**Fermi velocity and formation energy for a set of crystals of space group R3m**

Values: Fermi velocity and formation energy of 14 crystals of space group R3m, obtained from PBEsol calculations run in GPAW.

```
crystal	mean Fermi velocity (×10⁵ m/s)	formation energy (eV/atom)
CuBiSe2	4.25	-0.0727
PtGeTeSe	9.23	-0.1394
CdPbP2	4.00	0.1371
CdGeP2	3.76	0.0373
CoPdSeO	1.98	-0.3450
Cu2SeBr	3.93	-0.2387
TaVC2	3.37	0.0776
ZnCuSe2	4.58	-0.3595
NiGeTeS	6.53	-0.1407
Hg2PF	5.42	-0.3783
BiSe3	6.26	0.0716
KVTe2	1.19	-0.5488
TiBeTeC	3.40	0.2748
YSbTeSe	4.39	-0.6675
```

The formation energy is highest for TiBeTeC, at 0.2748 eV/atom, and lowest for YSbTeSe, at -0.6675 eV/atom. Sorting by Fermi velocity gives no clear order in formation energy.